Computed maximum atomic spin moment and density of states near the Fermi level across point defects in crystals that contain nickel

The table lists the maximum atomic spin moment and density of states near the Fermi level of 12 point defects in crystals that contain nickel. All values were calculated with PBE in VASP 6.6.1. Relaxation of the structures preceded these runs and used PBEsol.

| crystal | crystal structure | defect | max. spin moment of an atom (μB) | DOS within 0.4 eV of the Fermi level (states/eV per atom) |
|---|---|---|---|---|
| FeNiP | P-62m | 11.1% As | 1.4 | 0.6 |
| Co2NiCu | Pmm2 | 12.5% Pt | 1.6 | 1.1 |
| Ni2Pd2SiGe3 | Pm | 25% Mn, +3% biaxial strain in the (001) plane | 2.3 | 0.4 |
| FeCoNi | I4mm | Pt-doped, cell of 27 atoms | 2.6 | 1.1 |
| Ti4NiRu5 | P4/mmm | 5% Fe | 2.4 | 0.7 |
| Fe6Co3Ni2Pd | Cmmm | 16.7% Ru | 2.6 | 1.1 |
| Fe5Ni4Pt | P4/mmm | 20% Mn | 3.1 | 0.9 |
| Cd2Co3Ni3N2 | Pmmm | 25% O | 1.1 | 0.8 |
| Fe3Ni5PdPt3 | Pmmm | 20% Cu | 3.1 | 0.9 |
| Ni | fcc | Cd-doped, cell of 27 atoms | 0.7 | 1.5 |
| CdNi2O4 | I4_1/a | Li-doped, cell of 28 atoms | 0.7 | 0.4 |
| Ni3Pt2Ru | C2/m | 16.7% Cu | 0.4 | 1.4 |

The maximum atomic spin moment and the density of states near the Fermi level show no clear relation in this table.